The table lists the formation energy and volume per atom of 11 crystals that contain oxygen, calculated with PBE+U in VASP 6.6.1.

```
crystal	formation energy (eV/atom)	volume per atom (Å³)
Rb2Fe2O3 (Pnma)	-1.539	22.1
InNi2Sb3O8 (Ama2)	-1.559	15.8
MnSn2O4 (spinel)	-1.658	14.9
Cr4HgO7 (C2/c)	-1.714	14.5
SrCrOF4 (Fdd2)	-3.158	13.8
Na2Ti3CoO8 (R3)	-2.847	12.7
Ca2Ta2V2O9 (P-3c1)	-3.074	12.7
MgVPtO4 (Imma)	-1.943	11.8
Co6OF11 (Amm2)	-2.252	11.8
SmGd3Al4O12 (Pm)	-3.688	10.7
Li7VFe4O12 (C2)	-2.111	9.0
```

Crystals with a higher formation energy mostly have a larger volume per atom. Compare Li7VFe4O12 and SrCrOF4: Li7VFe4O12 has the higher formation energy (−2.111 eV/atom, −3.158 eV/atom), but the smaller volume per atom (9.0 Å³, 13.8 Å³). Compare Rb2Fe2O3 (formation energy −1.539 eV/atom, volume per atom 22.1 Å³) with InNi2Sb3O8 (formation energy −1.559 eV/atom, volume per atom 15.8 Å³): close in formation energy, clearly apart in volume per atom.